# A table of distance to the site's neighbours, density of states near the Fermi level and change in volume per atom for point defects in crystals that contain sulfur

In this section we turn to 8 point defects in crystals that contain sulfur, whose distance to the site's neighbours, density of states near the Fermi level and change in volume per atom were calculated with r2SCAN+D3(BJ) using the unnamed code and are set out in the table below.

\begin{tabular}{lrrrrr}
\hline
crystal & crystal structure & defect & mean distance to neighbours (Å) & DOS within 0.4 eV of the Fermi level (states/eV per atom) & change in volume (\%) \\
\hline
TaPt3Se4S4 & P3m1 & Te-doped, cell of 36 atoms & 2.8324 & 0.2 & 1.52 \\
NbSeS & Pm & 12.5\% Bi & 2.8106 & 0.4 & 4.36 \\
VPt3S8 & P-3m1 & Bi-doped, cell of 36 atoms & 2.6429 & 0.3 & 3.82 \\
GeSeS & P-3m1 & Hf-doped, cell of 24 atoms & 2.5341 & 0.2 & 2.00 \\
TaW2MoS8 & Pmm2 & Cl-doped, cell of 24 atoms & 2.4937 & 0.1 & -0.06 \\
TiS & WC type & P-doped, cell of 54 atoms & 2.4592 & 0.3 & 0.18 \\
TiTaMo2S8 & Pmm2 & P-doped, cell of 48 atoms & 2.3196 & 0.4 & 0.82 \\
NbS2 & CdI2 type & N-doped, cell of 27 atoms & 1.9997 & 0.4 & 0.07 \\
\hline
\end{tabular}

The change in volume per atom and the distance to the site's neighbours tend to go together: where the change in volume per atom is larger, the distance to the site's neighbours is mostly larger as well. The tendency does not hold everywhere. Compared with Te-doped TaPt3Se4S4, Bi-doped VPt3S8 has the larger change in volume per atom (3.82 % against 1.52 %) but a distance to the site's neighbours that is smaller, 2.6429 Å against 2.8324 Å.